## Crystals that contain calcium: maximum atomic spin moment, degree of spin polarisation near the Fermi level and density of states near the Fermi level

The maximum atomic spin moment, degree of spin polarisation near the Fermi level and density of states near the Fermi level of 7 crystals that contain calcium were obtained from PBEsol calculations run in VASP, and the results are tabulated here. The crystal structures had been relaxed with PBE before these calculations. The column of mean atomic mass was derived from the formulas alone.

```
crystal           structure  max. spin moment of an atom (μB)  mean atomic mass (u)  degree of spin polarisation (%)  DOS within 0.2 eV of the Fermi level (states/eV per atom)
CaVO3      cubic perovskite                              0.30                    28                               14                                                       0.32
CaFeO2               P4/mmm                              2.84                    32                               62                                                       0.45
SrCaVO4                I4mm                              0.76                    35                               83                                                       0.32
Ca2VSbO6               I4/m                              1.76                    35                               99                                                       0.49
SrCaRu2O6             I-42m                              1.25                    43                               31                                                       0.54
CaFe2PbO6            P4/mmm                              2.89                    45                               25                                                       0.23
CaMnBi2              P4/nmm                              3.65                   128                               18                                                       0.68
```

Of the crystals in the table, CaMnBi2 had the largest maximum atomic spin moment, at 3.65 μB, and CaVO3 the smallest, at 0.30 μB. The maximum atomic spin moment tended to follow the mean atomic mass. Crystals whose mean atomic mass was higher generally showed a larger maximum atomic spin moment. SrCaRu2O6 and CaFeO2 went against this. With a mean atomic mass of 43 u, SrCaRu2O6 exceeded CaFeO2, at 32 u, yet the maximum atomic spin moment of SrCaRu2O6 was 1.25 μB and thus smaller than the 2.84 μB of CaFeO2.